## Crystals that contain vanadium and their formation energy, band gap on the k-point mesh and maximum atomic spin moment

So far, 7 crystals that contain vanadium have been calculated with PBE+U in VASP 6.6.1, and their formation energy, band gap on the k-point mesh and maximum atomic spin moment are listed in the table. Gaps under 0.1 eV are given as zero.

| crystal | structure | formation energy (eV/atom) | gap on the k-point mesh (eV) | max. spin moment of an atom (μB) |
|---|---|---|---|---|
| Li2VTl3F9 | Pmc2_1 | -2.68 | 1.64 | 0.99 |
| RbVO2F2 | Pnma | -2.71 | 3.56 | 0.00 |
| VAg5HgO6 | P-31c | -0.84 | 0.29 | 0.00 |
| K2VW5O18 | Cmmm | -2.28 | 0.59 | 0.96 |
| V2CrTlO8 | P2_1/m | -2.01 | 1.41 | 1.20 |
| Rb2V2FeO7 | P-42_1m | -2.31 | 2.34 | 3.71 |
| V3SbF12 | Im-3m | -3.02 | 1.43 | 1.90 |

In general, the band gap on the k-point mesh is smaller where the formation energy is higher, with some exceptions. For Rb2V2FeO7 and V3SbF12, things go the other way: Rb2V2FeO7 leads in formation energy with -2.31 eV/atom against -3.02 eV/atom, but its band gap on the k-point mesh is larger, at 2.34 eV compared with 1.43 eV. With almost equal formation energies, -2.68 eV/atom for Li2VTl3F9 and -2.71 eV/atom for RbVO2F2, the two still differ in band gap on the k-point mesh: 1.64 eV against 3.56 eV.